The table lists the transverse speed of sound, Young's modulus and Poisson's ratio of 19 crystals of space group C2/m, calculated with MACE-MPA-0 in MACE 0.3.16. These calculations do not establish that every crystal considered here can be made. Some are known only on paper.

```
crystal	transverse speed of sound (km/s)	Young's modulus (GPa)	Poisson's ratio
Co3RuSi8	2.664	103	0.40
NiRuSi4	2.785	115	0.39
Al5Ni	2.696	73	0.38
NiPtW2	2.024	198	0.38
ScIn2Cu3O6	2.469	92	0.37
Co8BC3	2.727	158	0.36
ZnAg2SnO4	2.249	93	0.35
FeNi2Pt	2.554	210	0.32
ZrV2N3	3.657	226	0.32
Ni3Pd	2.899	214	0.31
Hf4SnO10	3.274	282	0.31
GaInO3	3.005	142	0.31
Hf3CrN4	2.841	255	0.30
MnFeNi4Pt2	2.848	252	0.30
Mg4HfTiO8	3.966	189	0.29
MnFe3Ni8	3.399	250	0.28
Ta3Nb2C5	4.179	512	0.27
VMnSi4	4.883	298	0.24
Sc5In2N7	4.763	306	0.22
```

Across the table, the transverse speed of sound spans from 2.024 km/s for NiPtW2 up to 4.883 km/s for VMnSi4. There is a tendency for the Poisson's ratio to be lower where the transverse speed of sound is higher. The tendency does not hold for NiRuSi4 and ZnAg2SnO4. Although NiRuSi4 has a higher transverse speed of sound, 2.785 km/s compared with 2.249 km/s, its Poisson's ratio of 0.39 is higher than the 0.35 of ZnAg2SnO4.